For 9 elemental crystals, the Grüneisen parameter, heat capacity at 300 K, linear thermal expansion coefficient at 300 K and density of states near the Fermi level were computed at the r2SCAN level with VASP 6.6.1. The values are given in the table.

```
crystal  structure  Grüneisen parameter at 300 K  isobaric heat capacity at 300 K (J/(K·mol of atoms))  linear thermal expansion at 300 K (×10⁻⁶/K)  DOS within 0.2 eV of the Fermi level (states/eV per atom)
Pd            R-3m                          2.37                                                    26                                        11.97                                                      2.261
Pd        P6_3/mmc                          2.36                                                    26                                        11.81                                                      2.126
Rh            R-3m                          2.38                                                    25                                         8.34                                                      1.490
Mn             fcc                          2.15                                                    24                                         8.83                                                      1.321
Ir            R-3m                          2.64                                                    25                                         6.68                                                      1.039
Nb           Fd-3m                          1.52                                                    24                                         6.13                                                      0.959
Cr             bcc                          1.58                                                    22                                         6.08                                                      0.614
Cu        P6_3/mmc                          2.03                                                    24                                        14.41                                                      0.292
Cu            R-3m                          2.05                                                    24                                        14.42                                                      0.288
```

Of the crystals listed, Pd (R-3m) had the highest density of states near the Fermi level (2.261 states/eV per atom) and Cu (R-3m) the lowest (0.288 states/eV per atom). A higher density of states near the Fermi level was, as a rule, accompanied by a higher heat capacity at 300 K. The tendency did not hold for Cr compared with Cu (R-3m): with a higher density of states near the Fermi level (0.614 states/eV per atom against 0.288 states/eV per atom), Cr had a lower heat capacity at 300 K, 22 J/(K·mol of atoms) against 24 J/(K·mol of atoms).